**Minimum direct gap and density of crystals that contain phosphorus: calculated values**

This table contains 12 crystals that contain phosphorus. Their minimum direct gap and density were computed in the unnamed code with r2SCAN+D3(BJ). It should be kept in mind that the mean atomic mass is given by the formula alone.

| crystal | structure | minimum direct gap (eV) | density (g/cm³) | mean atomic mass (u) |
|---|---|---|---|---|
| PTeI | P3m1 | 1.00 | 5.32 | 95.16 |
| In7As6P | R3 | 0.29 | 5.50 | 91.73 |
| In2AsP | P-4m2 | 0.60 | 5.21 | 83.88 |
| Ga7As6P | R3 | 1.27 | 5.21 | 69.18 |
| Ga2AsP | R3m | 1.54 | 4.81 | 61.34 |
| AlGa2In3P6 | P31m | 1.48 | 4.25 | 58.06 |
| Al2SbP | R3m | 0.93 | 3.52 | 51.67 |
| AlPSe2S2 | C2 | 2.11 | 3.24 | 46.67 |
| ZrTiP2Cl2 | Pm | 1.80 | 3.41 | 45.32 |
| AlGa2P3 | Imm2 | 2.28 | 3.57 | 43.23 |
| GaAlP2 | I-42d | 1.89 | 3.27 | 39.66 |
| LiPO2 | P3m1 | 2.56 | 2.47 | 17.48 |

Crystals with a higher density tend to have a higher mean atomic mass as well. Against the trend, a higher density is found for AlGa2P3 than for AlPSe2S2 (3.57 g/cm³ and 3.24 g/cm³), whereas the mean atomic mass of AlGa2P3 is lower: 43.23 u, compared with 46.67 u. The atoms of AlPSe2S2 take up more room than those of AlGa2P3, with a volume per atom of 23.95 Å³ against 20.10 Å³. This is why AlPSe2S2 is the less dense of the two even though its atoms are heavier, density being the mean atomic mass divided by the volume per atom.